## Computed minimum direct gaps for crystals that contain potassium

Using PBE0 in PySCF 2.15.1, we calculated the minimum direct gaps of 9 crystals that contain potassium, and the results are collected in the table below. The crystal structures had already been relaxed with PBE before these calculations were made. The figure for mean atomic mass is no product of the calculations: the formula fixes it.

| crystal | structure | minimum direct gap (eV) | mean atomic mass (u) |
|---|---|---|---|
| RbKIBr | P4/mmm | 5.7 | 83 |
| K3Bi | P6_3/mmc | 1.1 | 82 |
| KAg2SbS4 | I-42m | 2.6 | 63 |
| K3Sb | P6_3/mmc | 1.5 | 60 |
| KBr | rock salt | 6.3 | 60 |
| KAg2PS4 | I-42m | 3.7 | 52 |
| K3BrCl2 | Immm | 6.6 | 45 |
| K3BrCl2 | P-3m1 | 6.8 | 45 |
| KCl | rock salt | 7.1 | 37 |

Where the mean atomic mass is higher, the minimum direct gap is usually smaller. The trend is not without exceptions. The mean atomic mass of RbKIBr is higher than that of K3Sb, 83 u compared with 60 u, but the minimum direct gap of RbKIBr is larger: 5.7 eV against 1.5 eV. For minimum direct gap, KCl sits at the upper end of the table with 7.1 eV and K3Bi at the lower end with 1.1 eV.